# Minimum direct gap and effective electron mass of crystals that contain oxygen

The table lists the minimum direct gap and effective electron mass of 10 crystals that contain oxygen, all calculated with r2SCAN in Quantum ESPRESSO. The geometries were taken from an earlier relaxation with PBEsol, a method different from the one used here.

```
crystal       structure  minimum direct gap (eV)  electron mass (mₑ)
Li2O       antifluorite                     6.10                0.51
LaIO             P4/nmm                     4.34                0.58
ZnO           rock salt                     2.93                0.21
La2O3             P-3m1                     4.39                0.94
MgSiO3              R-3                     6.93                0.39
Sc2O3             P-3m1                     4.58                0.93
Y2O3              P-3m1                     5.27                0.79
K2WO4              C2/m                     5.21                2.11
Sr2NiPtO6         P-3m1                     1.23                1.23
HfO2           fluorite                     4.06                0.81
```

The effective electron mass does not follow the minimum direct gap in any clear way here. The series Sc2O3 0.93 mₑ, Y2O3 0.79 mₑ, La2O3 0.94 mₑ changes only one element, each time for the next one down the group, but the effective electron mass goes up at some steps and down at others.